The values in this table are calculated electron affinity, ionisation energy and band gap for 11 films with (110) faces, obtained with HSE06 as implemented in VASP 6.6.1. All calculations use crystal structures relaxed previously with LDA.

```
crystal          crystal structure                   film  electron affinity (eV)  ionisation energy (eV)  band gap (eV)
ZnSe(110)              zinc blende                  5.9 Å                   3.415                     6.2          2.808
CuAsN2(110)                  I-42d                  9.6 Å                   5.298                     5.8          0.520
Cs2NaScF6(110)               Fm-3m                 12.1 Å                   1.447                     9.2          7.792
CdO(110)               zinc blende                 10.6 Å                   5.087                     6.6          1.483
LuYN2(110)                  P4/mmm                  7.1 Å                   2.506                     3.7          1.228
BeSe(110)              zinc blende                  5.4 Å                   4.029                     6.7          2.627
ZnTe(110)              zinc blende                  6.4 Å                   3.511                     5.6          2.128
InCuTe2(110)                 I-42d                  6.5 Å                   4.426                     5.3          0.825
Zn2Ge2As3P(110)                  –  8 Å, P at the surface                   4.402                     5.4          1.031
TiO2(110)                 I4_1/amd                  6.6 Å                   3.714                     7.4          3.730
GaSb(110)              zinc blende                 12.8 Å                   3.761                     4.8          1.084
```

At 7.792 eV, the band gap of Cs2NaScF6(110) is the largest in the table. The smallest is that of CuAsN2(110), at 0.520 eV. The ionisation energy and the band gap tend to rise together: a higher ionisation energy usually goes with a larger band gap. CuAsN2(110) departs from this pattern relative to LuYN2(110). Its ionisation energy is higher, 5.8 eV against 3.7 eV, while its band gap is smaller, 0.520 eV against 1.228 eV.